## Calculated band gaps of crystals of space group P2_1 that contain silicon

Calculations with revPBE in VASP give the band gaps of the 6 crystals of space group P2_1 that contain silicon collected in the table. The crystal structures had been relaxed beforehand with another method, PBE. Note the difference in kind: the mean atomic mass comes from the formula, not from the calculations.

\begin{tabular}{lrr}
\hline
crystal & mean atomic mass (u) & band gap (eV) \\
\hline
SiCO4 & 17.3 & 6.6 \\
SiGeO4 & 27.5 & 4.4 \\
SnSiO4 & 35.1 & 3.1 \\
MnMoSi2 & 51.8 & 0.0 \\
Pd2SiGe & 78.4 & 0.0 \\
CoIrSiGe & 88.0 & 0.0 \\
\hline
\end{tabular}

Crystals with a larger band gap mostly have a lower mean atomic mass. Among the crystals listed, 3 contain oxygen. Their band gap averages 4.7 eV, compared with 0.0 eV for the others.